The following table collects the calculated mean nearest-neighbour distance and surface energy of 10 films with (100) faces. The calculations were carried out in UPET at the PET-OMat-S level.

| crystal | crystal structure | film | mean nearest-neighbour distance (Å) | surface energy (J/m²) |
|---|---|---|---|---|
| CuAg2Sn(100) | Pmmn | 7.1 Å | 2.832 | 0.66 |
| HfTiO4(100) | P-42_1m | 9.5 Å | 1.898 | 0.85 |
| NaNiO2(100) | C2/m | 10.0 Å | 2.002 | 1.06 |
| YOF(100) | P4/nmm | 5.7 Å | 2.246 | 1.08 |
| AlCuAg2(100) | I-4m2 | 5.7 Å | 2.727 | 1.09 |
| TaGa3(100) | I4/mmm | 7.6 Å | 2.698 | 1.42 |
| TiNb(100) | Cmmm | 4.8 Å | 2.719 | 1.70 |
| FeNi(100) | C2/m | 16.4 Å | 2.458 | 2.05 |
| Fe2Ru(100) | Fmmm | 4.3 Å | 2.407 | 2.59 |
| FeNiB2(100) | Pmn2_1 | 6.1 Å | 1.924 | 2.80 |

- With respect to the surface energy, the extremes are FeNiB2(100) at 2.80 J/m² and CuAg2Sn(100) at 0.66 J/m².
- A relation between the surface energy and the mean nearest-neighbour distance is not apparent from these data.
- The 3 crystals that contain iron have a mean surface energy of 2.48 J/m². For the remaining crystals the mean is 1.12 J/m².
- With almost equal surface energy, at 1.08 J/m² for YOF(100) and 1.09 J/m² for AlCuAg2(100), the two crystals differ distinctly in mean nearest-neighbour distance, at 2.246 Å and 2.727 Å respectively.